The table below lists the minimum direct gap, volume per atom and effective hole mass of 9 crystals that contain sulfur, all calculated with r2SCAN+D3(BJ) in the unnamed code.

| crystal | structure | minimum direct gap (eV) | volume per atom (Å³) | hole mass (mₑ) |
|---|---|---|---|---|
| CS2 | Pnma | 3.312 | 26.0 | 1.6 |
| H8C16S3 | P2_12_12_1 | 3.060 | 11.1 | 4.5 |
| SeC2S2N2 | Pnma | 2.585 | 19.2 | 2.3 |
| Hf3SeS5 | R3 | 1.792 | 22.9 | 0.8 |
| NbInS4 | I-4 | 1.559 | 26.5 | 1.0 |
| HfSeS | C2/m | 0.933 | 24.0 | 0.3 |
| Cu2Bi2SeSO2 | P4mm | 0.873 | 16.4 | 0.6 |
| TiPtSe2S2 | Pm | 0.822 | 20.4 | 0.9 |
| Zn4Hg4SeS7 | P3m1 | 0.509 | 22.7 | 0.3 |

If we pick out the 3 crystals that contain carbon, their mean effective hole mass is 2.8 mₑ, compared with 0.7 mₑ for the remaining ones. Now compare effective hole mass with minimum direct gap. On the whole, the crystals with a larger effective hole mass are also the ones whose minimum direct gap is larger. A departure from this is found for TiPtSe2S2 and HfSeS. Although the effective hole mass of TiPtSe2S2 is larger (0.9 mₑ versus 0.3 mₑ), its minimum direct gap is smaller (0.822 eV versus 0.933 eV).